# Table of maximum shift of a host atom, defect formation energy and outward shift of the neighbours for antimony vacancies in crystals that contain antimony

For 17 antimony vacancies in crystals that contain antimony, the maximum shift of a host atom, defect formation energy and outward shift of the neighbours were calculated with PBEsol, using VASP 6.6.1, and are given below.

| crystal | crystal structure | defect | max. shift of a host atom (Å) | defect formation energy (eV) | mean outward shift of neighbours (Å) |
|---|---|---|---|---|---|
| Sc2Sb2Te3Se3 | – | Sb vacancy (3-fold site), sheet, cell of 19 atoms | 0.95 | 1.58 | 0.38 |
| Zr4GeSb7 | Pm | Sb vacancy (site 7 of 7), cell of 23 atoms | 0.29 | 1.37 | -0.09 |
| NbCo2SbS2 | Pmn2_1 | Sb vacancy, cell of 23 atoms | 0.56 | 2.25 | 0.21 |
| TaRuSb | half-Heusler | Sb vacancy, cell of 23 atoms | 0.02 | 5.56 | 0.00 |
| InB4Sb4P | I-4 | Sb vacancy, cell of 29 atoms | 2.40 | 1.45 | 0.01 |
| SrCuSb | P6_3/mmc | Sb vacancy, cell of 23 atoms | 0.05 | 3.56 | 0.05 |
| LaAgSb2 | P4/nmm | Sb vacancy (8-fold site), cell of 31 atoms | 0.04 | 1.42 | -0.02 |
| RuSb2 | Pnnm | Sb vacancy, cell of 23 atoms | 0.29 | 3.45 | 0.07 |
| Y3Au3Sb4 | I-43d | Sb vacancy, cell of 39 atoms | 0.10 | 2.72 | -0.10 |
| AlGaInSb3 | P3m1 | Sb vacancy (next to 3 Al and 1 Ga), cell of 23 atoms | 1.09 | 2.98 | -0.29 |
| Ga6Sb5As | Pm | Sb vacancy (site 4 of 5), cell of 23 atoms | 1.01 | 2.39 | -0.31 |
| Al2SbAs | C222 | Sb vacancy (site 1 of 2), cell of 23 atoms | 0.90 | 3.24 | -0.25 |
| TiGeSb | P4/nmm | Sb vacancy, cell of 23 atoms | 0.06 | 2.86 | 0.00 |
| Al2InBSb4 | Pmm2 | Sb vacancy (next to 2 Al and 2 B), cell of 31 atoms | 0.67 | 2.68 | 0.09 |
| YSb | rock salt | Sb vacancy, cell of 31 atoms | 0.03 | 0.72 | 0.03 |
| Sb4AsTe4Br | – | Sb vacancy (site 4 of 4), sheet, cell of 19 atoms | 2.10 | 1.25 | -0.35 |
| Hf2GaSb3 | P-4m2 | Sb vacancy (8-fold site), cell of 23 atoms | 0.20 | 2.40 | -0.08 |

The calculated outward shift of the neighbours was largest for the Sb vacancy in Sc2Sb2Te3Se3 (0.38 Å) and smallest for the Sb vacancy in Sb4AsTe4Br (-0.35 Å). Sorting the crystals by maximum shift of a host atom did not bring the outward shifts of the neighbours into any clear order. A mean outward shift of the neighbours of -0.30 Å was found for the 3 crystals that contain arsenic, compared with 0.02 Å for the remaining ones.